The table below lists the band gaps of 17 crystals of space group P3m1, as calculated with PBE in FLEUR MaX-R8.1. All calculations start from structures that had previously been relaxed with LDA. It should be stated that the mean atomic mass follows from the formula alone and is not a calculated quantity.

```
crystal,mean atomic mass (u),band gap (eV)
LuYO3,62.4,4.3
YScO3,36.4,3.8
YAlO3,32.8,3.2
ScAl4GaN6,25.6,2.8
CaZnO2,34.4,1.8
MgCdSe2,73.7,1.5
MgZn3O4,35.6,1.3
CdPbTe2,143.7,0.6
Cd3Te2Se,111.9,0.4
Ga5InAs3P3,65.1,0.3
MgCd3O4,53.2,0.2
TaWMoP3,92.3,0.0
Hg2SeS,128.1,0.0
Hg6SeS5,120.2,0.0
InAgAu3,162.7,0.0
Ti2TaCu3,77.9,0.0
Ga5InSbAs5,80.0,0.0
```

In general, the higher the mean atomic mass, the smaller the band gap, with some exceptions. The comparison of CdPbTe2 with Ti2TaCu3 runs against this tendency. Although the mean atomic mass of CdPbTe2 is higher, at 143.7 u compared with 77.9 u, its band gap of 0.6 eV is larger than the 0.0 eV of Ti2TaCu3.